For 9 point defects in crystals that contain lanthanum, the table shows maximum atomic spin moment and gap between filled and empty levels. These are results of WC calculations run in SIESTA. Before these calculations, each structure was relaxed using PBE.

\begin{tabular}{lrrrr}
\hline
crystal & crystal structure & defect & max. spin moment of an atom (μB) & gap between filled and empty levels (eV) \\
\hline
La2O3 & P-3m1 & Ba-doped, cell of 30 atoms & 0.09 & 0.0 \\
LaZnPO & P4/nmm & Zn vacancy, −2.4\% biaxial strain in the (001) plane, cell of 31 atoms & 0.00 & 0.0 \\
LaClO & P4/nmm & S-doped, cell of 24 atoms & 0.63 & 0.2 \\
La2CrAlO6 & R-3 & La-on-Al antisite, cell of 40 atoms & 2.64 & 1.4 \\
LaCl3 & P6\_3/m & Se-doped, cell of 24 atoms & 0.76 & 0.4 \\
LaAlO3 & I4/mcm & F interstitial, cell of 41 atoms & 0.44 & 1.2 \\
La3Al2GaO9 & P-3m1 & Al vacancy, cell of 44 atoms & 0.38 & 0.0 \\
Sr2LaFeO6 & R-3 & Ba-doped, cell of 30 atoms & 2.44 & 0.6 \\
LaSc2AlO6 & R3 & Sn-doped, cell of 40 atoms & 0.33 & 0.3 \\
\hline
\end{tabular}

The maximum atomic spin moment ranges from 0.00 μB for the Zn vacancy in LaZnPO to 2.64 μB for the La-on-Al antisite in La2CrAlO6. As a rule, though with exceptions, a crystal with a larger gap between filled and empty levels here also has a larger maximum atomic spin moment. Not every pair follows the tendency. The F interstitial in LaAlO3 has a larger gap between filled and empty levels than Se-doped LaCl3 (1.2 eV and 0.4 eV), but its maximum atomic spin moment is smaller (0.44 μB and 0.76 μB).